For 12 crystals that contain titanium, the density of states near the Fermi level and Fermi velocity were calculated with LDA using GPAW, and the results are collected below. The structures used here come from an earlier relaxation with r2SCAN. The mean atomic mass in the table is not a calculated result. It follows directly from the formula.

| crystal | structure | DOS within 0.2 eV of the Fermi level (states/eV per atom) | mean Fermi velocity (×10⁵ m/s) | mean atomic mass (u) |
|---|---|---|---|---|
| HfTiN2 | P4/mmm | 0.402 | 7.484 | 64 |
| ZrTiN2 | P4/mmm | 0.422 | 7.169 | 42 |
| ZrTiCN | R3m | 0.314 | 6.378 | 41 |
| TiNbC2 | R-3m | 0.323 | 6.068 | 41 |
| TiAl3 | Cu3Au type | 0.592 | 5.202 | 32 |
| TiMoC2 | R-3m | 0.339 | 5.173 | 42 |
| TiAlCu2 | Heusler | 0.425 | 4.975 | 50 |
| Ti2SiN | R-3m | 0.660 | 4.046 | 34 |
| TiCu | P4/nmm | 0.622 | 3.872 | 56 |
| Ti2SiGe | C2/m | 0.568 | 3.362 | 49 |
| TiAl | P4/nmm | 0.968 | 2.477 | 37 |
| ZrTi2 | P-6m2 | 1.214 | 2.294 | 62 |

As a rule, the Fermi velocity goes down as the density of states near the Fermi level goes up, though not in every case. HfTiN2 does not fit this tendency. Its density of states near the Fermi level is higher than that of ZrTiCN (0.402 states/eV per atom against 0.314 states/eV per atom), yet its Fermi velocity is higher (7.484 ×10⁵ m/s against 6.378 ×10⁵ m/s). The 3 crystals that contain carbon have a mean density of states near the Fermi level of 0.325 states/eV per atom, the others one of 0.653 states/eV per atom. Looking at the density of states near the Fermi level, ZrTiCN is at the low end of the table with 0.314 states/eV per atom and ZrTi2 at the high end with 1.214 states/eV per atom. Although the density of states near the Fermi level is almost the same for ZrTiN2 and TiAlCu2, at 0.422 states/eV per atom and 0.425 states/eV per atom, the Fermi velocity differs clearly: 7.169 ×10⁵ m/s against 4.975 ×10⁵ m/s.